Calculated lattice parameter a and minimum direct gap for crystals of space group Imm2 that contain phosphorus

The 9 crystals of space group Imm2 that contain phosphorus in this table are compared by lattice parameter a and minimum direct gap. The calculations used PBEsol and were run in CP2K. No calculation is involved in the mean atomic mass, which follows from the composition given by the formula.

| crystal | a (Å) | minimum direct gap (eV) | mean atomic mass (u) |
|---|---|---|---|
| Ga2InAs2P | 4.077 | 0.286 | 72.51 |
| AlIn4P5 | 4.117 | 0.860 | 64.11 |
| AlIn2P3 | 4.075 | 1.186 | 58.26 |
| Ga2InP3 | 3.951 | 1.074 | 57.86 |
| Al6GaAs6P | 4.030 | 1.347 | 50.87 |
| Al5As4P | 4.016 | 1.370 | 46.56 |
| AlGa4P5 | 3.867 | 1.613 | 46.07 |
| Ga2B3PN4 | 2.921 | 0.900 | 25.89 |
| Al2B3PN4 | 2.899 | 0.885 | 17.34 |

Crystals with a higher mean atomic mass tend to have a larger lattice parameter a. Ga2InAs2P and AlIn4P5 run against this tendency. Although the mean atomic mass of Ga2InAs2P is higher, 72.51 u as against 64.11 u, its lattice parameter a (4.077 Å) is smaller than that of AlIn4P5 (4.117 Å).

The lattice parameter a is largest for AlIn4P5 (4.117 Å) and smallest for Al2B3PN4 (2.899 Å). Averaged over the 4 crystals that contain indium, the lattice parameter a is 4.055 Å, compared with 3.547 Å for the rest.